Crystals of space group I4mm and their calculated elastic constant C44, longitudinal speed of sound and elastic constant C13

For 9 crystals of space group I4mm, the elastic constant C44, longitudinal speed of sound and elastic constant C13 were obtained from MACE-MPA-0 calculations in MACE 0.3.16 and are collected in the following table.

```
crystal      C44 (GPa)  longitudinal speed of sound (km/s)  C13 (GPa)
FeCoNi             106                                5.62        142
BaSrCa2Sb2O         22                                4.19         22
Ta2VSiC2            67                                6.11        136
ScBiTeO2            11                                3.93         47
CoCuPt             104                                4.56        143
PdPt3Si4            71                                4.86        132
Nb2VCN2             81                                7.57        176
Zr2Ta3C2N3          60                                6.36        171
AlCoAg              67                                4.95        104
```

Of all entries, Nb2VCN2 shows the highest longitudinal speed of sound (7.57 km/s) and ScBiTeO2 the lowest (3.93 km/s). A tendency for the longitudinal speed of sound to be higher in crystals whose elastic constant C13 is higher can be seen in the table. This tendency does not hold for CoCuPt and Ta2VSiC2. Although CoCuPt has the higher elastic constant C13 of the two (143 GPa against 136 GPa), its longitudinal speed of sound, 4.56 km/s, is lower than that of Ta2VSiC2, 6.11 km/s.